We report the densities of states near the Fermi level of 6 crystals of space group I4/mmm. The values were obtained from LDA calculations in ABINIT. The geometries come from an earlier relaxation with r2SCAN. The mean atomic mass follows from the formula alone and does not come from the calculations.

| crystal | DOS within 0.2 eV of the Fermi level (states/eV per atom) | mean atomic mass (u) |
|---|---|---|
| W2MoSi6 | 0.09 | 70.24 |
| HfH2 | 0.18 | 60.17 |
| Ta2MoSi6 | 0.23 | 69.60 |
| ZrAl3 | 0.27 | 43.04 |
| Hf2Ti3N5 | 0.41 | 57.06 |
| HfF2 | 0.54 | 72.16 |

No consistent trend connects the mean atomic mass with the density of states near the Fermi level in this table. The highest density of states near the Fermi level in the table belongs to HfF2, at 0.54 states/eV per atom, and the lowest density of states near the Fermi level to W2MoSi6, at 0.09 states/eV per atom.